### Mean nearest-neighbour distance, minimum optical phonon frequency and basal-plane phonon-limited hole mobility at 300 K for a set of crystals that contain phosphorus

For 13 crystals that contain phosphorus, we calculated mean nearest-neighbour distance, minimum optical phonon frequency and basal-plane phonon-limited hole mobility at 300 K with r2SCAN, using VASP 6.6.1. The results are given in the following table. For the mobility, the bands were fitted to HSE06 in VASP, and the electron–phonon couplings come from a GGA in Quantum ESPRESSO.

```
crystal            mean nearest-neighbour distance (Å)  min. optical phonon at Γ (cm⁻¹)  basal-plane phonon-limited hole mobility at 300 K (cm²/(V s))
Ga2AsP (R3m)                                     2.384                             75.9                                                            614
AlIn2AsP2 (I-4m2)                                2.490                             57.8                                                            351
Al2GaAs2P (I-4m2)                                2.418                             93.9                                                            275
GaInP2 (P-4m2)                                   2.425                             82.2                                                            252
AlInAsP (R3m)                                    2.464                             65.1                                                            230
In3AsP2 (I-4m2)                                  2.577                             57.5                                                            224
AlGaInP3 (P3m1)                                  2.388                             63.0                                                            207
Al3As2P (I-4m2)                                  2.419                            101.2                                                            192
Al2InP3 (I-4m2)                                  2.404                             91.0                                                            179
Al3AsP2 (I-4m2)                                  2.390                            116.4                                                            159
AlP (P4_2/mnm)                                   2.352                             53.5                                                            158
Al2GaP3 (P3m1)                                   2.366                             87.4                                                            158
InCdPS (R3m)                                     2.536                             48.0                                                            134
```

No clear connection between the mean nearest-neighbour distance and the basal-plane phonon-limited hole mobility at 300 K can be seen in these data. At the upper end of the basal-plane phonon-limited hole mobility at 300 K column stands Ga2AsP with 614 cm²/(V s). At the lower end stands InCdPS with 134 cm²/(V s).